Table of Fermi velocity and lattice parameter a for crystals of space group R3m

In this experiment 13 crystals of space group R3m were calculated with PBE in the unnamed plane-wave code, and their Fermi velocity and lattice parameter a are set out below. The calculations cannot tell whether each of these crystals can be made, and a number of them are purely hypothetical.

| crystal | mean Fermi velocity (×10⁵ m/s) | a (Å) |
|---|---|---|
| AlGaPN | 4.8 | 3.48 |
| InAuSb2 | 5.7 | 4.54 |
| HfTaCN | 7.5 | 3.19 |
| CaZnGaPt | 5.7 | 4.39 |
| HfVCN | 3.9 | 3.11 |
| Cu2HN | 2.0 | 3.63 |
| ZnNiIN | 2.8 | 3.47 |
| TaNbSiC | 4.8 | 3.16 |
| HfNbCN | 6.5 | 3.20 |
| TiWGeC | 4.3 | 3.11 |
| Si2GeC | 7.2 | 3.43 |
| HfTiCN | 6.4 | 3.16 |
| CdRuAsP | 4.1 | 3.85 |

Of the crystals in the table, HfTaCN has the highest Fermi velocity, at 7.5 ×10⁵ m/s, and Cu2HN the lowest, at 2.0 ×10⁵ m/s. As far as this table goes, the Fermi velocity does not follow the lattice parameter a in any clear way. For the 7 crystals that contain carbon, the mean Fermi velocity comes to 5.8 ×10⁵ m/s. The remaining crystals average 4.2 ×10⁵ m/s. For HfVCN and HfTiCN the lattice parameter a is nearly equal (3.11 Å, 3.16 Å), while the Fermi velocity differs markedly (3.9 ×10⁵ m/s, 6.4 ×10⁵ m/s).